### Point defects in crystals that contain oxygen: maximum atomic spin moment and gap between filled and empty levels

Listed below are the maximum atomic spin moment and gap between filled and empty levels of 20 point defects in crystals that contain oxygen, as calculated with PBEsol in VASP. All structures were first relaxed with PBE, and these relaxed structures were used here.

```
crystal,crystal structure,defect,max. spin moment of an atom (μB),gap between filled and empty levels (eV)
BiFeO3,R3c,"Fe vacancy, cell of 29 atoms",3.729,0.0
NiO,R-3m,"Cu-doped, cell of 28 atoms",1.293,0.0
Na2SeO4,Fddd,"Se vacancy, cell of 27 atoms",1.226,1.9
TiSiO4,P-6m2,"Si vacancy, cell of 35 atoms",0.809,0.0
LiNbO3,R3c,"Li-on-Nb antisite, cell of 40 atoms",0.769,0.0
Mg2GeSnO6,R3,"Sn vacancy, cell of 39 atoms",0.498,0.0
SiGeO4,C222_1,"F interstitial, cell of 25 atoms",0.456,0.4
Ba2ZrSnO6,P4/mmm,"F interstitial, cell of 31 atoms",0.442,1.2
YTaO4,P2/c,6.25% N,0.420,0.7
Al2O3,R3m,"Al vacancy (6-fold site), cell of 34 atoms",0.417,0.0
TiO2,P3_121,"P-doped, cell of 27 atoms",0.334,0.6
ScGa2InO6,P-3m1,"P-doped, cell of 30 atoms",0.308,0.0
ZrHfO4,P-4m2,12.5% F,0.260,0.1
Zr2HfTiO8,Pm,"H interstitial, cell of 25 atoms",0.260,1.0
Si2N2O,Cmc2_1,"S-doped, cell of 30 atoms",0.239,0.8
Sc2Si2O7,C2/m,"Sb-doped, cell of 33 atoms",0.197,0.5
GaInO3,R3c,12.5% Pb,0.192,0.0
SrWO4,I4_1/a,"Sr vacancy, cell of 23 atoms",0.158,0.0
RbAlSiO4,P6_3,"Rb vacancy, cell of 41 atoms",0.061,0.0
LiTaO3,R3c,"Li-on-Ta antisite, cell of 40 atoms",0.002,0.0
```

Of all entries, the Fe vacancy in BiFeO3 has the largest maximum atomic spin moment (3.729 μB) and the Li-on-Ta antisite in LiTaO3 the smallest (0.002 μB). In this table, gap between filled and empty levels and maximum atomic spin moment show no clear relation.